Calculated maximum zone-centre phonon frequency without LO shift, band gap and minimum optical phonon frequency of 10 crystals of three elements. Method r2SCAN+rVV10, program VASP 6.6.1. Mean atomic mass: from the formula, not from the calculations.

```
crystal                max. phonon at Γ, no LO shift (cm⁻¹)  band gap (eV)  mean atomic mass (u)  min. optical phonon at Γ (cm⁻¹)
AlBiSb2 (P-4m2)                                      287.36           0.00                 119.9                               37
TaFeSb (half-Heusler)                                278.21           1.09                 119.5                              184
Sn3TeSe5 (R3)                                        240.47           0.57                  97.6                               58
HfSeS (P2_1/m)                                       314.24           1.03                  96.5                               59
GeSb2Se4 (R3m)                                       218.71           0.27                  90.3                               41
In3As2P (I-4m2)                                      306.75           0.41                  87.5                               51
NbPt3S8 (P-3m1)                                      348.34           0.00                  77.9                             −118
Ag2ReCl6 (R-3)                                       354.20           1.30                  68.3                               19
HfSiC2 (P-4m2)                                       775.17           0.00                  57.6                              226
TiNbC2 (P4/mmm)                                      623.71           0.00                  41.2                              265
```

Crystals with a higher maximum zone-centre phonon frequency without LO shift mostly have a lower mean atomic mass. An exception is AlBiSb2: its maximum zone-centre phonon frequency without LO shift is higher than that of GeSb2Se4 (287.36 cm⁻¹ against 218.71 cm⁻¹), yet its mean atomic mass is higher (119.9 u against 90.3 u). Crystals that contain selenium (3 of them) average 257.81 cm⁻¹ in maximum zone-centre phonon frequency without LO shift, against 424.82 cm⁻¹ for the others. The highest maximum zone-centre phonon frequency without LO shift belongs to HfSiC2 at 775.17 cm⁻¹, the lowest maximum zone-centre phonon frequency without LO shift to GeSb2Se4 at 218.71 cm⁻¹.

Any negative frequency in the table represents an imaginary phonon mode, meaning that the structure cannot be stable in this form.